### Electron affinity, ionisation energy and band gap of films with (110) faces that contain nitrogen

The following table gives calculated values for the electron affinity, ionisation energy and band gap of 17 films with (110) faces that contain nitrogen. All values come from HSE06@PBE calculations performed in GPAW 26.7.0. The underlying structures are those obtained from an earlier relaxation with PBE.

| crystal | crystal structure | film | electron affinity (eV) | ionisation energy (eV) | band gap (eV) |
|---|---|---|---|---|---|
| Ge2N2O(110) | Imm2 | 8.8 Å | 4.821 | 7.72 | 2.90 |
| Si2N2O(110) | Cmc2_1 | 9.4 Å | 2.601 | 7.68 | 5.07 |
| BN(110) | zinc blende | 11.5 Å | 3.641 | 7.59 | 3.95 |
| LiNO2(110) | Imm2 | 13.9 Å | 3.545 | 7.56 | 4.02 |
| GaN(110) | zinc blende | 11.3 Å | 4.022 | 6.61 | 2.59 |
| NbNO(110) | I4_1md | 4.2 Å | 3.823 | 6.46 | 2.63 |
| LiSi2N3(110) | Cmc2_1 | 13.8 Å | 1.407 | 6.44 | 5.04 |
| AlN(110) | zinc blende | 7.8 Å | 2.874 | 6.40 | 3.53 |
| Al2Ga3N5(110) | – | 8 Å, Al at the surface | 3.586 | 6.25 | 2.67 |
| MgSiN2(110) | I-42d | 6.5 Å | 2.579 | 6.15 | 3.57 |
| GaInN2(110) | I-42d | 5.1 Å | 4.570 | 6.06 | 1.49 |
| Al2Ga2PN3(110) | Fmm2 | 7.2 Å | 3.682 | 4.91 | 1.23 |
| MgHfN2(110) | I-42d | 3.4 Å | 2.397 | 4.75 | 2.36 |
| LiZnN(110) | half-Heusler | 10.4 Å | 3.158 | 4.66 | 1.50 |
| Al2B5N7(110) | – | 9 Å, Al at the surface | 2.393 | 3.78 | 1.39 |
| Ca3BN3(110) | P4/mmm | 7.6 Å | 1.823 | 3.68 | 1.86 |
| NbN(110) | I4_1md | 7.2 Å | 2.351 | 2.80 | 0.45 |

Among the crystals in the table, Ge2N2O(110) has the highest ionisation energy, at 7.72 eV, while NbN(110) has the lowest, at 2.80 eV. A larger band gap is usually accompanied by a higher ionisation energy in this table.

Not every crystal fits. LiSi2N3(110) has a larger band gap than Ge2N2O(110) (5.04 eV against 2.90 eV), but a lower ionisation energy (6.44 eV against 7.72 eV). For the 4 crystals that contain oxygen, the ionisation energy averages 7.35 eV. The other crystals have a mean value of 5.39 eV.